# Calculated defect formation energy, density of states near the Fermi level and maximum shift of a host atom of point defects in crystals that contain germanium

So far I have finished 7 point defects in crystals that contain germanium. The table shows their defect formation energy, density of states near the Fermi level and maximum shift of a host atom, all calculated with PBEsol in the unnamed code.

```
crystal      crystal structure                                             defect  defect formation energy (eV)  DOS within 0.4 eV of the Fermi level (states/eV per atom)  max. shift of a host atom (Å)
Si8Ge5Sn                   R3m  Ge-on-Si antisite (site 1 of 8), cell of 42 atoms                         -0.03                                                        0.1                           0.04
Si4Ge3Sn4C5                 Pm  Ge-on-Si antisite (site 2 of 4), cell of 32 atoms                          0.72                                                        0.2                           0.08
Pt2SiGe                 P2_1/m                       Si vacancy, cell of 31 atoms                          1.57                                                        0.3                           0.14
PdPt3Si2Ge2                 Pm                Ge-on-Pd antisite, cell of 32 atoms                          2.77                                                        0.3                           0.17
Ta2W2Si7Ge                  Cm         Si vacancy (site 3 of 7), cell of 35 atoms                          2.95                                                        0.3                           0.10
SiGeSn                    P3m1        Sn vacancy (next to 4 Ge), cell of 23 atoms                          2.08                                                        0.3                           0.71
Co3NiSi3Ge                  R3                       Ge vacancy, cell of 31 atoms                          1.02                                                        0.4                           0.14
```

Among these results, the Ge-on-Si antisite in Si8Ge5Sn has the smallest maximum shift of a host atom (0.04 Å) and the Sn vacancy in SiGeSn the largest maximum shift of a host atom (0.71 Å). On the whole, a higher density of states near the Fermi level is mostly found in the crystals whose maximum shift of a host atom is larger. The trend fails for the Sn vacancy in SiGeSn and the Ge vacancy in Co3NiSi3Ge. The Sn vacancy in SiGeSn leads in maximum shift of a host atom, 0.71 Å to 0.14 Å, and yet its density of states near the Fermi level of 0.3 states/eV per atom is lower than the 0.4 states/eV per atom of the Ge vacancy in Co3NiSi3Ge. Each defect here is neutral, and its energy assumes that atoms are exchanged with the pure elements.